### Computed gap between filled and empty levels and maximum atomic spin moment of point defects in crystals that contain aluminium

This memo covers 7 point defects in crystals that contain aluminium. For each one the table gives gap between filled and empty levels and maximum atomic spin moment, as calculated with r2SCAN+rVV10 in VASP. The geometries were taken as relaxed with PBE+D3(BJ), a different method from the one used for these results.

```
crystal,crystal structure,defect,gap between filled and empty levels (eV),max. spin moment of an atom (μB)
AlBPN,P-6m2,"B-on-P antisite, cell of 48 atoms",0.0,0.01
Al4TeSeS2,P3m1,"I-doped, +1.5% biaxial strain in the (0001) plane, cell of 32 atoms",0.3,0.06
AlCl3,C2/m,"Cl vacancy (site 2 of 2), +2.4% biaxial strain in the (001) plane, cell of 31 atoms",1.5,0.09
AlPS4,P222,"P vacancy (site 2 of 2), cell of 23 atoms",0.1,0.12
AlPSe2S2,P-4,"P vacancy, cell of 23 atoms",0.0,0.13
AlBN2,Cm,"Hg-doped, cell of 36 atoms",0.2,0.25
CrAlCl2O2,Pmm2,25% N,0.1,2.64
```

We could not find any clear link between gap between filled and empty levels and maximum atomic spin moment in these results. The maximum atomic spin moment is largest for CrAlCl2O2 with 25% N, at 2.64 μB, and smallest for the B-on-P antisite in AlBPN, at 0.01 μB.